### Computed volume per atom and density of crystals of three elements

We calculated volume per atom and density for 17 crystals of three elements with PBE in GPAW, and the results are collected in the table below. Mean atomic mass is listed for reference only. It comes from the formula, not from the calculations.

```
crystal   structure  mean atomic mass (u)  volume per atom (Å³)  density (g/cm³)
ZrNb2O6        Immm                 41.45                  10.6              6.5
TiMoN           R3m                 52.61                  12.3              7.1
Ni3PtSi4     Cmc2_1                 60.44                  13.1              7.7
Mn2ZnCu      P4/mmm                 59.70                  13.4              7.4
CoNiPt2        Cmmm                126.95                  13.5             15.6
NbW2Si6        C2/m                 69.90                  14.0              8.3
CoPdSi4        R-3m                 46.28                  14.5              5.3
TiPdGe        P-62m                 75.64                  15.9              7.9
ScVGe4         F222                 64.40                  16.5              6.5
MgZr3Si4       Imm2                 51.29                  17.8              4.8
LiCd2Ge       F-43m                 76.10                  20.0              6.3
ScAgS2          R3m                 54.24                  21.1              4.3
Si7Ge8Sn      P-4m2                 56.02                  22.9              4.1
ScSn3As4      Pm-3m                 87.60                  23.6              6.2
Cs2PtC2       P-3m1                 96.98                  30.1              5.4
Cd4Te3Se     P6_3mc                113.93                  34.2              5.5
Cs4Br3Cl       Cmmm                100.85                  41.1              4.1
```

- Of all the crystals listed, Cs4Br3Cl has the largest volume per atom (41.1 Å³) and ZrNb2O6 the smallest (10.6 Å³).
- In most cases a higher density goes along with a smaller volume per atom.
- Compare NbW2Si6 with ZrNb2O6: NbW2Si6 has the higher density, 8.3 g/cm³ against 6.5 g/cm³, and still its volume per atom is larger, 14.0 Å³ against 10.6 Å³.
- Why is NbW2Si6 denser than ZrNb2O6 despite its larger volume per atom? Its atoms weigh more on average, 69.90 u compared with 41.45 u, and that outweighs the extra volume.
- The same kind of exception shows up for LiCd2Ge and CoPdSi4. Although LiCd2Ge has the higher density of the two (6.3 g/cm³ vs. 5.3 g/cm³), its volume per atom of 20.0 Å³ is larger than the 14.5 Å³ of CoPdSi4.
- LiCd2Ge has the larger volume per atom, yet it is the denser of the two. The reason is that its atoms are heavier on average, 76.10 u against 46.28 u for CoPdSi4.
- The density hardly differs between CoPdSi4 (5.3 g/cm³) and Cs2PtC2 (5.4 g/cm³), while the volume per atom clearly does (14.5 Å³ and 30.1 Å³).